For 12 crystals of three elements, the volume per atom and density were calculated with PET-MAD-S 1.6 using UPET 0.3.1, and the results are collected in the table below. The mean atomic mass is derived from the formula alone and is included for reference.

| crystal | volume per atom (Å³) | mean atomic mass (u) | density (g/cm³) |
|---|---|---|---|
| W3Mo2N5 (P-6m2) | 10.1 | 81.35 | 13.352 |
| PtIrMo6 (Pm-3) | 15.4 | 120.38 | 12.974 |
| HfVZn6 (P4/mmm) | 14.7 | 77.71 | 8.796 |
| CuAg2Sn3 (R-3c) | 21.7 | 105.90 | 8.106 |
| Pb2TeS (Cm) | 30.9 | 143.51 | 7.705 |
| TlCdI3 (Cmcm) | 37.2 | 139.50 | 6.220 |
| Sn2Sb2Te5 (P1) | 34.1 | 124.33 | 6.063 |
| TiGeO4 (Pnc2) | 9.7 | 30.75 | 5.279 |
| MgSiAs2 (R-3m) | 18.8 | 50.56 | 4.460 |
| Rb2SnAs2 (Ibam) | 37.0 | 87.90 | 3.942 |
| SrCO3 (R-3c) | 14.4 | 29.53 | 3.411 |
| MgSiO3 (C2/m) | 10.0 | 20.08 | 3.348 |

There is a broad tendency for a higher mean atomic mass to go with a larger volume per atom. For W3Mo2N5 and MgSiAs2 the pattern is reversed: W3Mo2N5 has the higher mean atomic mass (81.35 u vs 50.56 u) but the smaller volume per atom (10.1 Å³ vs 18.8 Å³). Of the crystals listed, TlCdI3 has the largest volume per atom (37.2 Å³) and TiGeO4 the smallest (9.7 Å³).